## Survey of lattice parameter a, density and band gap in crystals of space group Pmm2 that contain phosphorus

The table lists the lattice parameter a, density and band gap of 11 crystals of space group Pmm2 that contain phosphorus, calculated with PBEsol in Quantum ESPRESSO 7.5.

| crystal | a (Å) | density (g/cm³) | band gap (eV) |
|---|---|---|---|
| AuAsPI | 3.8647 | 7.864 | 0.000 |
| AgAsPI | 3.4411 | 6.205 | 0.000 |
| CuAsPI | 3.3854 | 6.087 | 0.000 |
| InBSbP | 3.2125 | 5.470 | 0.000 |
| AlGaIn2As3P | 4.1056 | 4.904 | 0.429 |
| AlIn3SbP3 | 4.2099 | 4.666 | 0.455 |
| AlGaSbP | 4.0837 | 4.275 | 0.248 |
| AlGaIn2P4 | 3.9976 | 4.126 | 1.276 |
| MgCuPI | 3.6526 | 4.085 | 0.000 |
| Al3InAsP3 | 3.9721 | 3.405 | 1.266 |
| Ca3SbP | 4.5583 | 2.703 | 0.263 |

Crystals that contain aluminium, 5 in number, show a mean band gap of 0.735 eV, while the others show 0.044 eV. Where the lattice parameter a is larger, the band gap is mostly larger too. Compare Ca3SbP and AlGaIn2P4. The lattice parameter a is larger for Ca3SbP (4.5583 Å) than for AlGaIn2P4 (3.9976 Å), while the band gap is smaller for Ca3SbP (0.263 eV) than for AlGaIn2P4 (1.276 eV).

Band gaps calculated with PBEsol are usually smaller than measured ones.